Crystals of space group C2: formation energy and transverse speed of sound

Consider 11 crystals of space group C2. For each of them, formation energy and transverse speed of sound were calculated with MACE-MPA-0, using MACE, and the results are collected in the table. Not all of the crystals here need be makeable, and calculations of this kind cannot settle that. Some exist only on paper.

<table>
<tr><th>crystal</th><th>formation energy (eV/atom)</th><th>transverse speed of sound (km/s)</th></tr>
<tr><td>LaYSi2O7</td><td>-3.380</td><td>3.319</td></tr>
<tr><td>LuInSi2O7</td><td>-2.926</td><td>3.446</td></tr>
<tr><td>Ta3NbGa4O16</td><td>-2.552</td><td>3.230</td></tr>
<tr><td>Zr3Si3N8</td><td>-1.126</td><td>3.554</td></tr>
<tr><td>Fe6CoNiB8</td><td>-0.344</td><td>4.607</td></tr>
<tr><td>Al8Cu3Ir</td><td>-0.314</td><td>2.823</td></tr>
<tr><td>Zn3Si2GeP6</td><td>-0.267</td><td>3.265</td></tr>
<tr><td>Al2In6Sb5As3</td><td>-0.176</td><td>1.944</td></tr>
<tr><td>Cu4AgSn</td><td>0.054</td><td>1.747</td></tr>
<tr><td>CoNi3Pd2</td><td>0.083</td><td>2.585</td></tr>
<tr><td>Co3NiCu4</td><td>0.120</td><td>2.876</td></tr>
</table>

Next, set formation energy against transverse speed of sound. On the whole, the crystals with a higher formation energy are those with a lower transverse speed of sound. Fe6CoNiB8 runs against this trend. Its formation energy is higher than that of LaYSi2O7 (-0.344 eV/atom against -3.380 eV/atom), yet its transverse speed of sound is higher (4.607 km/s against 3.319 km/s).

Among the crystals, 3 contain oxygen. Their mean formation energy is -2.953 eV/atom, while that of the others is -0.246 eV/atom. Of all entries, Co3NiCu4 shows the highest formation energy (0.120 eV/atom), while LaYSi2O7 shows the lowest (-3.380 eV/atom).